### Table of formation energy, minimum optical phonon frequency, mean nearest-neighbour distance and maximum zone-centre phonon frequency without LO shift for crystals of space group Cm

Here you find 15 crystals of space group Cm with their formation energy, minimum optical phonon frequency, mean nearest-neighbour distance and maximum zone-centre phonon frequency without LO shift, each calculated with PET-MAD-S 1.6 in UPET.

\begin{tabular}{lrrrr}
\hline
crystal & formation energy (eV/atom) & min. optical phonon at Γ (cm⁻¹) & mean nearest-neighbour distance (Å) & max. phonon at Γ, no LO shift (cm⁻¹) \\
\hline
Ti3VC2N2 & -1.4049 & 187 & 2.096 & 685 \\
HfNb2MoN4 & -1.2299 & 138 & 2.184 & 662 \\
TaNb3Sb2As2 & -0.4386 & 96 & 2.661 & 266 \\
Ba2Ti2N3F3 & -2.4372 & 92 & 2.111 & 856 \\
AlGa2SbP2 & -0.4326 & 79 & 2.411 & 420 \\
ZnCu2SnSe3S & -0.5072 & 63 & 2.364 & 294 \\
In7As3P4 & -0.3741 & 47 & 2.575 & 323 \\
HfSiCN & -0.5701 & 45 & 1.982 & 781 \\
PtGe4Te3Se2 & -0.0914 & 38 & 2.704 & 180 \\
In6Sb3As2P & -0.2751 & 34 & 2.662 & 292 \\
Al4As3F3 & -1.7341 & -31 & 2.047 & 688 \\
Ga4In2Sb3N3 & 0.0197 & -48 & 2.172 & 720 \\
ScGa2B3N6 & -0.7439 & -126 & 1.668 & 1067 \\
W3Mo5N8 & -0.4781 & -127 & 2.164 & 599 \\
In2B2PN3 & -0.0635 & -386 & 1.738 & 1134 \\
\hline
\end{tabular}

Sort the table by maximum zone-centre phonon frequency without LO shift, and the mean nearest-neighbour distance mostly decreases along it. The tendency breaks for Ba2Ti2N3F3 and Al4As3F3. With 856 cm⁻¹ against 688 cm⁻¹, the maximum zone-centre phonon frequency without LO shift of Ba2Ti2N3F3 is higher, yet its mean nearest-neighbour distance (2.111 Å) is larger than that of Al4As3F3 (2.047 Å). Another exception appears for Ga4In2Sb3N3 and Ti3VC2N2. The maximum zone-centre phonon frequency without LO shift of Ga4In2Sb3N3 is higher than that of Ti3VC2N2, at 720 cm⁻¹ versus 685 cm⁻¹, but Ga4In2Sb3N3 has a larger mean nearest-neighbour distance: 2.172 Å compared with 2.096 Å. PtGe4Te3Se2 has the largest mean nearest-neighbour distance in the table, 2.704 Å, and ScGa2B3N6 has the smallest, 1.668 Å. The table reports imaginary phonon frequencies with a minus sign. When a mode has an imaginary frequency, the structure is not stable as given.